Computed band gap and lattice parameter a for a set of crystals of space group R-3m that contain selenium

The table lists the band gap and lattice parameter a of 10 crystals of space group R-3m that contain selenium, calculated with PW91 in SIESTA 5.4.2. The mean atomic mass is not a computed result. It follows from the chemical formula. PW91 usually underestimates band gaps relative to measurement.

```
crystal	mean atomic mass (u)	band gap (eV)	a (Å)
In2SeN	80.7	0.000	3.737
NaCrSe2	58.2	0.693	3.791
Mg6ZnSe7	54.6	1.187	3.899
Cd2SeS	84.0	0.000	3.973
Hg2SeS	128.1	0.000	4.023
Sn2SeS	87.1	0.000	4.239
NaBiSe2	97.5	1.097	4.252
Pb4SeS3	125.5	0.548	4.299
TlBiSe2	142.8	0.282	4.340
Pb2SeS	131.4	0.565	4.341
```

No crystal in the table exceeds the lattice parameter a of Pb2SeS, which is 4.341 Å. None falls below that of In2SeN, which is 3.737 Å. Where the mean atomic mass is higher, the lattice parameter a is mostly larger too. An exception is In2SeN. With a higher mean atomic mass than Mg6ZnSe7 (80.7 u and 54.6 u), it has the smaller lattice parameter a (3.737 Å and 3.899 Å). A further exception is Hg2SeS, which has a higher mean atomic mass than NaBiSe2 (128.1 u against 97.5 u), yet its lattice parameter a is smaller: 4.023 Å against 4.252 Å.